Let's start with the table. It holds the elastic constant C12, elastic constant C44, elastic constant C13 and minimum optical phonon frequency of 11 crystals that contain aluminium, all computed with EAM in LAMMPS 22 Jul 2025.

```
crystal       structure  C12 (GPa)  C44 (GPa)  C13 (GPa)  min. optical phonon at Γ (cm⁻¹)
Al2Cu4Pt            R3m      77.64         31         64                               38
Al6CuAg          P4/mmm      69.91         43         87                               90
Al4Pt              I4/m     108.39         55        119                              135
TaAl10Cu            R-3      77.56         17         54                               46
AlCu2Pt             R3m     112.88         22         91                               52
Ti2TaAl11Ni2       P4mm      83.07         39         60                               56
AlCo4Ni2Pt         R-3m     145.48         47        112                              100
AlNi6Pt          P4/mmm     141.76         84        137                              113
Ti2AlCu          P4/mmm      55.15         45         79                               67
AlFeCo2          P4/mmm     130.71         93        116                              188
Al7Ag              R-3m      66.74         25         63                               40
```

The minimum optical phonon frequency spans from 38 cm⁻¹ for Al2Cu4Pt up to 188 cm⁻¹ for AlFeCo2. The minimum optical phonon frequency and the elastic constant C44 mostly go up together here. Where the minimum optical phonon frequency is higher, the elastic constant C44 is usually higher too.

TaAl10Cu and Al2Cu4Pt go against the trend. TaAl10Cu has the higher minimum optical phonon frequency of the two (46 cm⁻¹ versus 38 cm⁻¹), but its elastic constant C44 of 17 GPa is lower than the 31 GPa we get for Al2Cu4Pt. If we split the table, the 5 crystals that contain copper average 59 cm⁻¹ in minimum optical phonon frequency, and the others average 105 cm⁻¹.